This table gives the refractive index at 193 nm and band gap of 9 crystals that contain sulfur as calculated with LDA in GPAW. Lattice and atomic positions were taken from an earlier relaxation carried out with r2SCAN.

```
crystal,structure,refractive index at 193 nm,band gap (eV)
CuInS2,P-4m2,1.9,0.00
In4Cu4Se5S3,Imm2,1.9,0.00
Ga2TeSeS,Cc,1.8,1.75
AlCuS2,Pmn2_1,2.6,0.34
CaAgAuSiS4,C2,2.0,0.64
CaAu2SiS4,I222,2.1,1.09
Ag2HgSnSe2S2,C2,2.0,0.00
AlCuS2,I-42d,2.9,1.72
Ag2HgSnSe2S2,Fmm2,2.0,0.00
```

In these data the refractive index at 193 nm does not follow the band gap in any evident way. Of all crystals in the table, AlCuS2 (I-42d) has the highest refractive index at 193 nm, at 2.9, and Ga2TeSeS the lowest, at 1.8. Calculations of this kind do not show whether all of these crystals can be made, and some of them exist only on paper.